# Table of interlayer binding energy and minimum direct gap for sheets that contain selenium

All entries in the table come from PBE+D3(BJ) calculations in VASP 6.6.1 and give the interlayer binding energy and minimum direct gap of 13 sheets that contain selenium.

```
crystal                            form  binding energy of the two layers (J/m²)  minimum direct gap (eV)
GaInSeS          turned 180°, S over Se                                    0.189                     1.39
GaInSe2         turned 180°, Se over Se                                    0.193                     1.28
ZnSnSe2            parallel, Se over Se                                    0.207                     0.72
Sb2Se3          turned 180°, Se over Se                                    0.225                     0.54
Sb2Te2Se        turned 180°, Te over Se                                    0.236                     0.41
InSe         parallel, Se over a hollow                                    0.295                     1.10
Ga2TeSe   turned 180°, Se over a hollow                                    0.306                     0.96
SiSeS           turned 180°, Se over Si                                    0.340                     1.14
MoSeS               parallel, S over Se                                    0.345                     1.03
Sb2TeSeS           parallel, Te over Sb                                    0.355                     0.44
TiSe2           turned 180°, Se over Se                                    0.356                     0.72
Y2Te2Se          turned 180°, Te over Y                                    0.364                     1.31
WSeS          parallel, S over a hollow                                    0.534                     1.11
```

The values of interlayer binding energy scatter without a clear dependence on minimum direct gap. Averaged over the 3 crystals that contain antimony, the minimum direct gap is 0.46 eV, against 1.08 eV for the rest. InSe and WSeS have nearly the same minimum direct gap, 1.10 eV and 1.11 eV, but their interlayer binding energy differs clearly, 0.295 J/m² against 0.534 J/m².